Calculated maximum zone-centre phonon frequency without LO shift and volume per atom for crystals of 5 elements

This table lists the maximum zone-centre phonon frequency without LO shift and volume per atom of 9 crystals of 5 elements. We calculate all values with MACE-MPA-0 in MACE.

```json
[
  {"crystal": "Mg3HgTe2SeS", "structure": "P3m1", "max. phonon at Γ, no LO shift (cm⁻¹)": 345.16, "volume per atom (Å³)": 30.491},
  {"crystal": "HfTa4NbC2N4", "structure": "P3m1", "max. phonon at Γ, no LO shift (cm⁻¹)": 485.28, "volume per atom (Å³)": 11.214},
  {"crystal": "BaSrTiSnO6", "structure": "Pmmm", "max. phonon at Γ, no LO shift (cm⁻¹)": 705.44, "volume per atom (Å³)": 13.416},
  {"crystal": "KLaNbRuO6", "structure": "F-43m", "max. phonon at Γ, no LO shift (cm⁻¹)": 728.47, "volume per atom (Å³)": 12.937},
  {"crystal": "HfTiSnPbO6", "structure": "F-43m", "max. phonon at Γ, no LO shift (cm⁻¹)": 791.14, "volume per atom (Å³)": 13.302},
  {"crystal": "KZrTiBiO6", "structure": "Cm", "max. phonon at Γ, no LO shift (cm⁻¹)": 813.61, "volume per atom (Å³)": 17.783},
  {"crystal": "SrMgHfTiO6", "structure": "Pmmm", "max. phonon at Γ, no LO shift (cm⁻¹)": 837.18, "volume per atom (Å³)": 12.776},
  {"crystal": "LiAsP3HO10", "structure": "C2", "max. phonon at Γ, no LO shift (cm⁻¹)": 1270.44, "volume per atom (Å³)": 17.020},
  {"crystal": "CsAgH4SO5", "structure": "Cm", "max. phonon at Γ, no LO shift (cm⁻¹)": 3241.04, "volume per atom (Å³)": 15.661}
]
```

Knowing the maximum zone-centre phonon frequency without LO shift of a crystal here tells little about its volume per atom. The table's largest volume per atom belongs to Mg3HgTe2SeS (30.491 Å³), its smallest to HfTa4NbC2N4 (11.214 Å³).